Listed here are 11 point defects in crystals that contain sodium together with their maximum atomic spin moment and maximum gap near the Fermi level. The values were computed with r2SCAN in the unnamed plane-wave code. The structures used were those relaxed previously with PBEsol, a separate method.

| crystal | crystal structure | defect | max. spin moment of an atom (μB) | max. gap near the Fermi level (eV) |
|---|---|---|---|---|
| PaNa3F8 | I4/mmm | F vacancy, cell of 23 atoms | 0.54 | 5.1 |
| K2NaAlF6 | Fm-3m | Hg-doped, cell of 40 atoms | 0.32 | 4.8 |
| Na4TiP2O9 | Cmme | Cd-doped, cell of 32 atoms | 0.37 | 3.5 |
| Na6WSnO8 | P2 | Na vacancy (site 2 of 6), cell of 31 atoms | 0.27 | 3.1 |
| Na2AlNiF7 | Imma | Li interstitial, cell of 45 atoms | 1.57 | 2.7 |
| Na6MnCl8 | Fm-3m | Cl vacancy (6-fold site), cell of 29 atoms | 4.44 | 2.5 |
| Na2WO4 | spinel | W vacancy, cell of 55 atoms | 1.37 | 2.5 |
| Na3VO4 | I-42m | V vacancy, cell of 31 atoms | 0.19 | 1.2 |
| KNaTa2O6 | P4/mmm | N-doped, cell of 40 atoms | 0.59 | 1.0 |
| NaCu7O4 | C2/m | F-doped, cell of 24 atoms | 0.12 | 0.6 |
| Na2Cu2TeO6 | C2/m | V-doped, cell of 44 atoms | 0.65 | 0.4 |

A plot of the maximum atomic spin moment against the maximum gap near the Fermi level for these crystals would show no clear trend.